Volume per atom, bulk modulus and formation energy of crystals of space group I4/mcm

Each of the 9 crystals of space group I4/mcm in this table has its volume per atom, bulk modulus and formation energy from a PBE calculation run in the unnamed code.

| crystal | volume per atom (Å³) | bulk modulus (GPa) | formation energy (eV/atom) |
|---|---|---|---|
| SrTiO3 | 12.179 | 167.54 | -3.14 |
| KBa4P3O | 29.957 | 30.44 | -1.31 |
| KBa4Bi3O | 38.961 | 22.77 | -1.27 |
| Al2Pt | 16.442 | 133.18 | -0.69 |
| In2Pt | 21.152 | 90.44 | -0.39 |
| MnSi2 | 12.543 | 182.60 | -0.25 |
| PtPb2 | 24.541 | 73.74 | -0.14 |
| Tl2Pt | 23.391 | 63.58 | -0.06 |
| Na2Zn | 27.414 | 13.80 | 0.03 |

Where the bulk modulus is higher, the volume per atom is usually smaller. One pair that goes against it is KBa4P3O and Na2Zn. Although KBa4P3O has the higher bulk modulus, 30.44 GPa compared with 13.80 GPa, its volume per atom of 29.957 Å³ is larger than the 27.414 Å³ of Na2Zn. The highest bulk modulus in the table belongs to MnSi2, at 182.60 GPa, and the lowest bulk modulus to Na2Zn, at 13.80 GPa.